Maximum atomic spin moments across a set of crystals that contain hafnium

What follows is a table of 12 crystals that contain hafnium together with their maximum atomic spin moments. The values are not measured but calculated, using r2SCAN as implemented in the unnamed plane-wave code. Before these calculations were made, the structures had been relaxed with a different method, PBEsol. The column of mean atomic masses is derived from the formulae and does not depend on the calculations.

| crystal | structure | max. spin moment of an atom (μB) | mean atomic mass (u) |
|---|---|---|---|
| HfCoPt6 | P4/mmm | 2.45 | 175.99 |
| MgHfFe2Re2 | Pm | 2.23 | 114.48 |
| Zr3HfMn8 | P3m1 | 2.22 | 74.31 |
| Hf3CrMo2N6 | P3m1 | 2.15 | 71.95 |
| ZrHf2VN4 | Cmmm | 1.67 | 69.40 |
| HfVSn2S8 | C2/m | 0.95 | 60.28 |
| HfVS4 | P2_1/c | 1.22 | 59.61 |
| HfNbVWO8 | Pmmm | 1.37 | 52.85 |
| Hf2TiVO8 | C222 | 0.83 | 48.65 |
| HfTiNb2O8 | C222 | 0.54 | 45.01 |
| HfCr4C5 | R-3m | 1.81 | 44.65 |
| HfTi2VO8 | P2 | 0.76 | 37.76 |

The maximum atomic spin moments range from 0.54 μB for HfTiNb2O8 up to 2.45 μB for HfCoPt6. A tendency can be seen between the two properties, in that a higher mean atomic mass usually comes with a larger maximum atomic spin moment.

The tendency does not hold everywhere. Compared with HfCr4C5, HfVSn2S8 has the higher mean atomic mass (60.28 u against 44.65 u) but a maximum atomic spin moment that is smaller, 0.95 μB against 1.81 μB. Grouping the crystals shows a mean maximum atomic spin moment of 0.71 μB for the 3 that contain titanium, set against 1.79 μB for all the others.